This table covers 9 crystals of space group Pnma. Its columns hold the minimum direct gap, density and volume per atom, which we obtain from PBEsol calculations in VASP 6.6.1.

| crystal | minimum direct gap (eV) | density (g/cm³) | volume per atom (Å³) |
|---|---|---|---|
| ZnAgF3 | 1.254 | 6.172 | 12.4 |
| LaLuS3 | 2.089 | 5.804 | 23.5 |
| MgSnO3 | 2.230 | 5.743 | 11.0 |
| PbI2 | 2.368 | 6.878 | 37.1 |
| BiBrO | 2.836 | 7.884 | 21.4 |
| MgAl2S4 | 2.957 | 2.585 | 18.9 |
| CsTeCN | 3.009 | 3.968 | 30.0 |
| PbHBrO | 3.071 | 6.833 | 18.5 |
| LuGaO3 | 3.849 | 9.095 | 10.7 |

We see no clear link between the minimum direct gap and the density here.